### Distance to the site's neighbours, density of states near the Fermi level and change in volume per atom of phosphorus-doped crystals

For 6 phosphorus-doped crystals, distance to the site's neighbours, density of states near the Fermi level and change in volume per atom were calculated with r2SCAN+SOC using the unnamed code. The results are given below.

| crystal | crystal structure | defect | mean distance to neighbours (Å) | DOS within 0.4 eV of the Fermi level (states/eV per atom) | change in volume (%) |
|---|---|---|---|---|---|
| Sc3InN | Pm-3m | P-doped, cell of 40 atoms | 2.4099 | 0.47 | 3.716 |
| YC2 | I4/mmm | P-doped, cell of 24 atoms | 1.6988 | 0.24 | 3.094 |
| YB4 | P4/mbm | P-doped, cell of 40 atoms | 1.8932 | 0.12 | 2.482 |
| PaSO | half-Heusler | P-doped, cell of 24 atoms | 2.6434 | 1.07 | 0.538 |
| Zr2TaSiC4 | P3m1 | P-doped, cell of 32 atoms | 1.9496 | 0.34 | -0.094 |
| BaCu6As2 | P4/mmm | P-doped, cell of 36 atoms | 2.3428 | 0.28 | -0.670 |

In general, where the density of states near the Fermi level is higher, the distance to the site's neighbours is larger too. Compare P-doped YC2 (density of states near the Fermi level 0.24 states/eV per atom, distance to the site's neighbours 1.6988 Å) with P-doped YB4 (density of states near the Fermi level 0.12 states/eV per atom, distance to the site's neighbours 1.8932 Å). Here the crystal with the higher density of states near the Fermi level has the smaller distance to the site's neighbours. The highest density of states near the Fermi level in the table belongs to P-doped PaSO (1.07 states/eV per atom), the lowest to P-doped YB4 (0.12 states/eV per atom).